For 8 sheets that contain selenium, the table gives the effective electron mass, minimum direct gap and effective hole mass as calculated with r2SCAN in VASP 6.6.1. The structures used here are those relaxed with r2SCAN+D3(BJ).

```json
[
  {"crystal": "GaSe", "form": "3 layers", "electron mass (mₑ)": 0.36, "minimum direct gap (eV)": 2.099, "hole mass (mₑ)": 0.91},
  {"crystal": "Bi2Te2Se", "form": "3 layers", "electron mass (mₑ)": 0.09, "minimum direct gap (eV)": 0.705, "hole mass (mₑ)": 1.16},
  {"crystal": "MoTeSe", "form": "2 layers", "electron mass (mₑ)": 0.58, "minimum direct gap (eV)": 0.791, "hole mass (mₑ)": 1.61},
  {"crystal": "Mo2TeSe2S", "form": "2 layers", "electron mass (mₑ)": 0.63, "minimum direct gap (eV)": 1.444, "hole mass (mₑ)": 1.83},
  {"crystal": "WMoTeSe3", "form": "2 layers", "electron mass (mₑ)": 0.51, "minimum direct gap (eV)": 1.355, "hole mass (mₑ)": 1.11},
  {"crystal": "MoSe2", "form": "3 layers", "electron mass (mₑ)": 0.63, "minimum direct gap (eV)": 1.524, "hole mass (mₑ)": 1.01},
  {"crystal": "InSe", "form": "2 layers", "electron mass (mₑ)": 0.35, "minimum direct gap (eV)": 2.053, "hole mass (mₑ)": 2.60},
  {"crystal": "ZrSeS", "form": "5 layers", "electron mass (mₑ)": 0.49, "minimum direct gap (eV)": 1.375, "hole mass (mₑ)": 0.25}
]
```

For these crystals, the minimum direct gap gives no clear indication of the effective electron mass. The 4 crystals that contain molybdenum have a mean effective electron mass of 0.59 mₑ. The others have a mean of 0.32 mₑ.